This section treats 10 crystals of space group P4/mmm that contain platinum. The table gives their Debye temperature, Poisson's ratio, elastic constant C44 and elastic constant C12, each computed with MACE-MPA-0 in MACE.

```
crystal        elastic Debye temperature (K)  Poisson's ratio  C44 (GPa)  C12 (GPa)
Al4CuPt                                339.1            0.330       40.9       38.2
Co2PtRuSi8                             328.6            0.402       59.7      119.9
Sc2PtIr                                264.5            0.358       71.6      129.2
Al2PtIr                                353.6            0.343       77.1      129.3
Fe5Co4Pt                               420.6            0.325      127.8      142.2
FeNiPdPt                               369.5            0.306      117.3      154.7
MnCo2Ni2CuPt2                          376.1            0.300      112.5      158.4
NiAgPt2                                269.5            0.343       72.5      160.2
TiAlPt2                                330.1            0.331      108.8      162.0
Co2Ni9Pt                               468.4            0.300      134.1      176.4
```

The elastic constant C44 spans a range from 40.9 GPa for Al4CuPt to 134.1 GPa for Co2Ni9Pt. A higher Debye temperature tends to go with a higher elastic constant C44 in this table. One exception concerns Al4CuPt and NiAgPt2: Al4CuPt has the higher Debye temperature, 339.1 K compared with 269.5 K, but its elastic constant C44, 40.9 GPa, is lower than the 72.5 GPa of NiAgPt2. A mean elastic constant C44 of 109.1 GPa characterizes the 4 crystals that contain nickel, compared with 81.0 GPa for the others.

Such calculations do not establish that all of these crystals can be made, and some of them have so far appeared only on paper.